For 9 crystals of two elements, the density and mean nearest-neighbour distance given below were calculated with PBEsol using VASP.

```
crystal  structure  density (g/cm³)  mean nearest-neighbour distance (Å)
Bi2Se3        R-3m             8.21                               2.8910
GdN        WC type             9.56                               2.4655
Li3Zn2        R-3m             3.45                               2.6173
LiZn     CsCl type             4.29                               2.6294
Ag3Pt4      I4/mmm            16.78                               2.7699
PbTe     CsCl type             9.28                               3.3889
V5Au          Cmmm             9.23                               2.4863
TiTa         P-6m2            10.94                               2.8601
TaCu          R-3m            13.48                               2.7600
```

The density and the mean nearest-neighbour distance vary here without a clear connection.